Point defects in crystals that contain tungsten: density of states near the Fermi level and change in volume per atom

The table below gives calculated values of the density of states near the Fermi level and change in volume per atom for 13 point defects in crystals that contain tungsten. All calculations used r2SCAN as implemented in the unnamed code.

```
crystal  crystal structure                      defect  DOS within 0.4 eV of the Fermi level (states/eV per atom)  change in volume (%)
TiTaW2                P2/m                    12.5% Bi                                                        0.9                   3.2
CrAl10W               P312  Zn-doped, cell of 36 atoms                                                        0.2                   0.0
W2B                 I4/mcm  Nb-doped, cell of 24 atoms                                                        0.5                   0.7
Al5W                P6_322  Cd-doped, cell of 36 atoms                                                        0.2                   1.1
WMoC2                 Pmm2                      25% Nb                                                        0.3                   1.4
WC                 WC type   O-doped, cell of 36 atoms                                                        0.1                   0.0
W4Si7Ge               Amm2  In-doped, cell of 36 atoms                                                        0.2                   1.9
WSi4C5                 R3m  Nb-doped, cell of 40 atoms                                                        0.2                   0.7
Ir3W              P6_3/mmc  Ni-doped, cell of 24 atoms                                                        0.6                  -0.8
WSiC2                 P3m1                    16.7% Sc                                                        0.3                   2.0
TiAl6W              P4/mmm   V-doped, cell of 32 atoms                                                        0.3                  -0.2
WMo3N4                  Cm   V-doped, cell of 32 atoms                                                        0.4                  -0.9
W6MoN7               P-6m2                    4.76% Cl                                                        0.5                   3.0
```

No clear relation between density of states near the Fermi level and change in volume per atom is apparent in this table. The change in volume per atom ranges from -0.9 % for V-doped WMo3N4 to 3.2 % for TiTaW2 with 12.5% Bi.